## Table of elastic constant C33 and elastic constant C13 for crystals that contain selenium

My calculations with SevenNet-l3i5 in SevenNet gave the elastic constant C33 and elastic constant C13 of the 9 crystals that contain selenium shown in the table.

| crystal | C33 (GPa) | C13 (GPa) |
|---|---|---|
| Zn2Cd2Te3Se (R3m) | 72.48 | 25.6 |
| BaCuSnSe4 (I4mm) | 48.14 | 23.5 |
| Cd2SeS (P4/mmm) | 107.04 | 48.1 |
| MgCd3Se2S2 (R3m) | 78.11 | 33.0 |
| Zn4PbTe2Se3 (R3m) | 71.41 | 29.6 |
| InCuSe2 (R-3m) | 94.87 | 49.1 |
| GaInSe3 (R-3c) | 45.55 | 24.9 |
| Zn4TeSeS2 (P-4m2) | 80.03 | 51.2 |
| CdHg2PbSe4 (P3m1) | 60.48 | 29.3 |

I found the highest elastic constant C13 for Zn4TeSeS2, at 51.2 GPa, while the lowest belongs to BaCuSnSe4, at 23.5 GPa. Crystals with a higher elastic constant C13 mostly have a higher elastic constant C33 as well, though this is a tendency and not a strict rule. An example that breaks the pattern is Zn4TeSeS2 compared with Cd2SeS. Its elastic constant C13 (51.2 GPa) is higher than that of Cd2SeS (48.1 GPa), and still its elastic constant C33 (80.03 GPa) is lower than the 107.04 GPa of Cd2SeS. The mean elastic constant C13 is 44.1 GPa among the 3 crystals that contain sulfur and 30.3 GPa among those that do not.

Not all of these crystals are necessarily possible to make, and calculations like mine cannot show which are. Some exist only on paper.